The table below summarises the maximum zone-centre phonon frequency without LO shift and Poisson's ratio of 17 elemental crystals. All values were obtained from PBE calculations performed in VASP.

| crystal | max. phonon at Γ, no LO shift (cm⁻¹) | Poisson's ratio |
|---|---|---|
| In (hcp) | 101 | 0.4500 |
| Sn (I4/mmm) | 189 | 0.4261 |
| Au (hcp) | 132 | 0.4204 |
| Tl (hcp) | 81 | 0.4034 |
| Bi (R-3m) | 101 | 0.3373 |
| Ni (hcp) | 284 | 0.3273 |
| Ti (P6/mmm) | 218 | 0.2661 |
| Sn (diamond) | 173 | 0.2615 |
| Sn (P6_3/mmc) | 179 | 0.2549 |
| S (P3_221) | 487 | 0.2516 |
| Se (P3_221) | 230 | 0.2241 |
| Sb (R-3m) | 145 | 0.2185 |
| Te (P3_121) | 130 | 0.2139 |
| Si (Ia-3) | 437 | 0.1918 |
| Si (R-3) | 470 | 0.1909 |
| C (diamond) | 1291 | 0.0738 |
| C (P6_3/mmc) | 1295 | 0.0703 |

On the whole, the data show an inverse tendency, with a lower maximum zone-centre phonon frequency without LO shift mostly found alongside a higher Poisson's ratio. One exception is Ni relative to Te. The Poisson's ratio is 0.3273 for Ni and 0.2139 for Te, but the maximum zone-centre phonon frequency without LO shift of Ni, 284 cm⁻¹, is higher than the 130 cm⁻¹ of Te.